Each row below is one of 12 point defects in crystals that contain nitrogen, with its change in volume per atom and distance to the site's neighbours as calculated by UPET using PET-OMat-S.

| crystal | crystal structure | defect | change in volume (%) | mean distance to neighbours (Å) |
|---|---|---|---|---|
| GaB4N5 | R3m | 6.67% C | 0.02 | 1.5410 |
| AlB4N5 | R3m | 6.25% Si | 2.28 | 1.7253 |
| ScInN2 | P-3m1 | Ge-doped, cell of 36 atoms | -1.20 | 2.1274 |
| WMoN2 | P3m1 | 12.5% Ta | 0.48 | 2.1810 |
| Al2InN3 | P3m1 | Cd-doped, cell of 48 atoms | 0.18 | 2.1909 |
| ZrHfN2 | C2/m | 6.25% C | 0.51 | 2.2657 |
| ZrTi2CN2 | I4mm | P-doped, cell of 30 atoms | 4.16 | 2.3856 |
| Sc5In3N8 | Cm | Cd-doped, cell of 32 atoms | 0.31 | 2.3972 |
| GaIn3N4 | P3m1 | S-doped, cell of 32 atoms | 3.46 | 2.4066 |
| Si4GeSnN8 | Pm | 12.5% S | 15.31 | 2.4337 |
| ZrTi3N4 | C2/m | 16.7% Pb | 9.73 | 2.4376 |
| Nb2CN | P-6m2 | 5.56% Sb | 1.24 | 2.4439 |

At the upper end of the distance to the site's neighbours range is Nb2CN with 5.56% Sb, with 2.4439 Å. At the lower end is GaB4N5 with 6.67% C, with 1.5410 Å. On the whole, change in volume per atom and distance to the site's neighbours rise together here: a larger change in volume per atom usually comes with a larger distance to the site's neighbours. The trend does not hold for AlB4N5 with 6.25% Si and Cd-doped Sc5In3N8. AlB4N5 with 6.25% Si has a larger change in volume per atom than Cd-doped Sc5In3N8 (2.28 % and 0.31 %). Its distance to the site's neighbours of 1.7253 Å is still smaller than the 2.3972 Å of Cd-doped Sc5In3N8.